Below are 16 crystals that contain gallium. For each one, GPAW calculations at the LDA level give the effective hole mass, density and effective electron mass shown.

| crystal | hole mass (mₑ) | density (g/cm³) | electron mass (mₑ) |
|---|---|---|---|
| GaP (zinc blende) | 0.201 | 4.17 | 0.30 |
| Al3Ga4As7 (Cm) | 0.147 | 4.69 | 0.07 |
| GaInSe2 (P-3m1) | 0.120 | 5.56 | 0.07 |
| GaCu2BSe4 (I-4) | 0.350 | 5.88 | 0.11 |
| Al4GaIn3As8 (Amm2) | 0.128 | 4.84 | 0.06 |
| AlGa3Te2Se2 (P3m1) | 0.161 | 5.14 | 0.10 |
| AlGaAsP (P3m1) | 0.207 | 3.97 | 0.31 |
| Ga2AsP (Cm) | 0.157 | 4.81 | 0.07 |
| Al3GaSbAs3 (R3m) | 0.166 | 4.34 | 0.11 |
| Al2GaAs3 (I-4m2) | 0.183 | 4.31 | 0.10 |
| Ga4TeSe2S (Cm) | 0.211 | 5.15 | 0.12 |
| Al3Ga5Se8 (P3m1) | 0.277 | 4.66 | 0.45 |
| Ga2HgTe4 (I-4) | 0.144 | 6.70 | 0.26 |
| Ga3As2P (P3m1) | 0.114 | 5.01 | 0.05 |
| GaInP2 (R3m) | 0.160 | 4.59 | 0.08 |
| Ga3As2P (Cc) | 0.121 | 5.01 | 0.05 |

Sort the table by effective electron mass, and the effective hole mass mostly increases along with it. The tendency breaks for Ga2HgTe4 and Al2GaAs3. With 0.26 mₑ against 0.10 mₑ, the effective electron mass of Ga2HgTe4 is larger, yet its effective hole mass (0.144 mₑ) is smaller than that of Al2GaAs3 (0.183 mₑ). You find a further exception in GaP and GaCu2BSe4. Although GaP has the larger effective electron mass, 0.30 mₑ compared with 0.11 mₑ for GaCu2BSe4, its effective hole mass of 0.201 mₑ is smaller than the 0.350 mₑ of GaCu2BSe4. Not every crystal here is known to exist. Calculations of this kind do not show which ones can be made.